# Computed band gap and ionisation energy of selected single layers

Listed here are 12 single layers with their band gap and ionisation energy. I obtained every value from PBEsol+U calculations run in VASP.

| crystal | band gap (eV) | ionisation energy (eV) |
|---|---|---|
| ZnCl2 | 5.01 | 7.83 |
| CrClO | 1.76 | 6.87 |
| NiBr2 | 2.12 | 6.62 |
| WMoO4 | 1.09 | 6.62 |
| WMoS4 | 1.76 | 5.81 |
| CrGaS2I2 | 0.48 | 5.78 |
| NiI2 | 1.26 | 5.69 |
| WMoS2O2 | 1.23 | 5.60 |
| CaH2O2 | 3.71 | 4.83 |
| MgH2O2 | 3.30 | 4.42 |
| CdH2O2 | 2.22 | 4.31 |
| ZnH2O2 | 2.55 | 3.93 |

There is no evident tendency linking ionisation energy and band gap among these entries. The band gap ranges from 0.48 eV for CrGaS2I2 to 5.01 eV for ZnCl2. The 3 crystals that contain sulfur have a mean band gap of 1.16 eV, against 2.56 eV for the others.